Crystals that contain germanium: transverse speed of sound, shear modulus, Poisson's ratio and bulk modulus

UPET calculations with PET-OMat-S gave the transverse speed of sound, shear modulus, Poisson's ratio and bulk modulus of the 15 crystals that contain germanium set out in the table.

\begin{tabular}{lrrrr}
\hline
crystal & transverse speed of sound (km/s) & shear modulus (GPa) & Poisson's ratio & bulk modulus (GPa) \\
\hline
Cr3Ge2 (P-6m2) & 3.1 & 66.21 & 0.145 & 71.1 \\
Li2AlGaGe2 (F-43m) & 3.5 & 47.56 & 0.189 & 60.6 \\
Si2Ge (I4\_1/amd) & 4.1 & 55.69 & 0.206 & 76.1 \\
ZrTiSi3Ge (C2) & 4.1 & 87.19 & 0.210 & 120.7 \\
Si3Ge (R3m) & 4.3 & 57.03 & 0.211 & 79.7 \\
Si5Ge6Sn (Pmm2) & 3.4 & 46.98 & 0.214 & 66.5 \\
Ti4AlSi4Ge3 (C2) & 4.1 & 84.29 & 0.215 & 119.9 \\
Ge5SnTe4Se2 (Cm) & 1.8 & 17.72 & 0.254 & 30.1 \\
Ti2Ni2SiGe (P2\_1/m) & 3.5 & 80.28 & 0.285 & 159.9 \\
Co2Pt2Si3Ge (Pm) & 2.7 & 73.90 & 0.310 & 171.5 \\
CuGeTeSe (P4/mmm) & 2.0 & 27.31 & 0.315 & 64.6 \\
CoPdGe2 (P2\_1/c) & 2.6 & 58.31 & 0.315 & 138.1 \\
Hf4Si3Ge (P2/m) & 2.0 & 40.01 & 0.348 & 118.1 \\
Pt2SiGe (Pmma) & 1.9 & 46.92 & 0.363 & 155.5 \\
PdIrGe2 (P2\_1) & 1.8 & 36.79 & 0.387 & 150.4 \\
\hline
\end{tabular}

By and large, the transverse speed of sound rises with the shear modulus. Crystals whose shear modulus is higher tend to have a transverse speed of sound that is higher. It does not hold for Ti2Ni2SiGe against Si3Ge: shear modulus 80.28 GPa against 57.03 GPa, but transverse speed of sound 3.5 km/s against 4.3 km/s, so the transverse speed of sound of Ti2Ni2SiGe is lower. The same happens with Co2Pt2Si3Ge and Si2Ge. With 73.90 GPa for Co2Pt2Si3Ge against 55.69 GPa for Si2Ge, Co2Pt2Si3Ge has the higher shear modulus, and still its transverse speed of sound (2.7 km/s) is lower than that of Si2Ge (4.1 km/s). Taking only the 3 crystals that contain titanium gives a mean transverse speed of sound of 3.9 km/s. The rest of the table gives 2.8 km/s. It should be kept in mind that calculations of this sort leave open whether all these crystals can be made, and that some are only hypothetical.